# The elastic constant C44, density and refractive index of crystals of three elements

This table gives the elastic constant C44, density and refractive index for 8 crystals of three elements. The values come from calculations with PBEsol, done in the unnamed plane-wave code. The mean atomic mass in the table was not calculated. It is taken from the formula.

```
crystal   structure  C44 (GPa)  density (g/cm³)  long-wavelength refractive index  mean atomic mass (u)
MgGa2Te4        I-4         24            5.088                               3.0                  96.3
Na6CdI8       Fm-3m          6            4.058                               1.9                  84.4
Ba4CaO5        I4/m         36            5.783                               2.1                  66.9
Al3As2P        P3m1         37            3.290                               3.0                  43.6
SrCaO2       P4/mmm         63            4.337                               2.0                  39.9
LiGaS2        I-42d         34            2.965                               2.2                  35.2
MgGeN2         R-3m        131            5.482                               2.5                  31.2
LiNbO3          R3c         59            4.667                               2.3                  29.6
```

In most cases, a higher mean atomic mass goes with a lower elastic constant C44. Al3As2P does not fit the pattern when set beside LiGaS2. Its mean atomic mass is higher (43.6 u against 35.2 u). Its elastic constant C44 is higher (37 GPa against 34 GPa).